For 16 crystals of space group I4/mmm I computed the densities of states near the Fermi level with PBE. The calculations were carried out in GPAW, and the table summarizes the results. The mean atomic mass column requires no calculation, as it is determined by the formula of each crystal.

```
crystal   mean atomic mass (u)  DOS within 0.2 eV of the Fermi level (states/eV per atom)
Ba2Bi                    161.2                                                        0.6
In2Ag                    112.5                                                        0.4
HfTi2Si2                  66.1                                                        0.7
Ti2Ag                     67.9                                                        0.7
TaGe2                    108.7                                                        0.3
TiGe2                     64.4                                                        0.9
Al3Ag                     47.2                                                        0.3
CsO2                      55.0                                                        2.2
ZrCd2                    105.3                                                        0.7
HfTi2CN2                  52.4                                                        0.4
Co3Ag                     71.2                                                        1.3
Cu2Rh                     76.7                                                        1.0
HfCr2CN2                  53.8                                                        0.6
Al3Mo                     44.2                                                        0.8
SrRh2P2                   71.1                                                        0.7
BaCu2As2                  82.9                                                        0.5
```

In this table I find no clear relation between the density of states near the Fermi level and the mean atomic mass.